**Computed density of states near the Fermi level and Fermi velocity of selected crystals with the Heusler structure**

The following table summarises density of states near the Fermi level and Fermi velocity for 8 crystals with the Heusler structure. The values were computed in VASP 6.6.1 at the v2-sregTM level. Prior to these calculations, the structures had been relaxed with r2SCAN. The column of mean atomic mass is derived from the chemical formula alone.

| crystal | DOS within 0.2 eV of the Fermi level (states/eV per atom) | mean atomic mass (u) | mean Fermi velocity (×10⁵ m/s) |
|---|---|---|---|
| LiPd2Sn | 0.399 | 84.62 | 8.7 |
| Ti2RuMo | 0.984 | 73.19 | 4.7 |
| Ti2CuMo | 0.794 | 63.81 | 3.6 |
| Ti2AlMo | 0.694 | 54.67 | 3.2 |
| Ti2NiMo | 0.523 | 62.59 | 3.4 |
| AgPd2Sn | 0.382 | 109.86 | 9.4 |
| NiPd2Sn | 0.584 | 97.56 | 5.9 |
| AuPd2Sn | 0.384 | 132.13 | 9.5 |

The density of states near the Fermi level is highest for Ti2RuMo, with 0.984 states/eV per atom, and lowest for AgPd2Sn, with 0.382 states/eV per atom. A higher density of states near the Fermi level mostly goes with a lower Fermi velocity. The tendency does not hold for Ti2RuMo compared with Ti2AlMo. With density of states near the Fermi level values of 0.984 states/eV per atom and 0.694 states/eV per atom, their Fermi velocities are 4.7 ×10⁵ m/s and 3.2 ×10⁵ m/s, so the Fermi velocity of Ti2RuMo is higher. The 4 crystals that contain molybdenum have a mean density of states near the Fermi level of 0.749 states/eV per atom, the others one of 0.437 states/eV per atom.